The table below lists effective electron mass and band gap for 12 crystals that contain hydrogen, all calculated with PBEsol in VASP 6.6.1. These results don't settle whether each crystal can be made. Some of them exist only on paper.

```
crystal        structure  electron mass (mₑ)  band gap (eV)
Na2AsPH8O10           Pm                0.67           4.29
Mg2H3F              Imma                0.55           4.10
YHF2              P4/mmm                1.81           3.90
Rb4HCl3             Imma                0.79           3.31
LiP2HO6              R32                0.39           3.26
Na2InH4IO4        P4/nmm                0.37           3.12
K4HI3              Pm-3m                0.62           2.97
ZrWH2O6              R-3                0.59           2.05
LiAg3H4F8           R-3m                0.60           1.74
AlGaH6              Imma                0.37           1.00
MgZnTl2H6          Fm-3m                0.24           0.72
Ca3Ga3Ge2SnH3         R3                0.26           0.35
```

Of all crystals in the table, Na2AsPH8O10 has the largest band gap (4.29 eV) and Ca3Ga3Ge2SnH3 the smallest band gap (0.35 eV). On the whole, crystals with a larger effective electron mass also have a larger band gap, though not every pair follows this. K4HI3 and Mg2H3F don't fit this. The effective electron mass of K4HI3 is larger (0.62 mₑ vs. 0.55 mₑ), but its band gap of 2.97 eV is smaller than the 4.10 eV of Mg2H3F.